For 14 crystals that contain oxygen we calculated the mean nearest-neighbour distance and band gap with PBE, using VASP, and the results are collected in the table below. Unlike the other columns, the mean atomic mass comes straight from the chemical formula and was not calculated.

```
crystal              mean nearest-neighbour distance (Å)  band gap (eV)  mean atomic mass (u)
Li2O3 (C2/m)                                      1.6336           0.00                 12.38
CrMoO4 (Cmmm)                                     1.9473           0.00                 35.32
LiZr2AlO6 (P4/mmm)                                2.1777           0.00                 31.24
TaRuPb2O6 (Fm-3m)                                 2.1743           0.00                 79.24
BaSrTiRuO6 (P4/mmm)                               2.1464           0.00                 46.99
WTeSO9 (P3m1)                                     1.7451           0.00                 40.62
MnFeS2O8 (C2/m)                                   1.5840           0.37                 25.24
SiGeO4 (I4_1/amd)                                 1.6832           1.80                 27.45
TiSi2SnO8 (Immm)                                  1.8475           1.81                 29.23
Zn2Al2GaInO8 (C2/m)                               1.9744           2.34                 35.52
HfSnPb2O6 (Amm2)                                  2.1565           2.39                 80.76
BaLaInO4 (I4mm)                                   2.2342           2.91                 65.01
Y3ScO6 (P-3m1)                                    2.2110           3.35                 40.77
Hf3SnO8 (I-42m)                                   2.0427           3.57                 65.18
```

Across the table, the mean nearest-neighbour distance ranges from 1.5840 Å for MnFeS2O8 to 2.2342 Å for BaLaInO4. The mean nearest-neighbour distance tends to follow the mean atomic mass, being larger for most crystals whose mean atomic mass is higher.

Hf3SnO8 and LiZr2AlO6 go against this tendency: with a mean atomic mass of 65.18 u, Hf3SnO8 exceeds LiZr2AlO6 (31.24 u) in this respect, yet its mean nearest-neighbour distance, 2.0427 Å, is smaller than that of LiZr2AlO6, 2.1777 Å. Although the mean atomic mass is almost identical for WTeSO9 (40.62 u) and Y3ScO6 (40.77 u), the mean nearest-neighbour distance is 1.7451 Å for the former and 2.2110 Å for the latter.

Calculations of this kind do not show whether all of these crystals can be made, and some of them exist only on paper.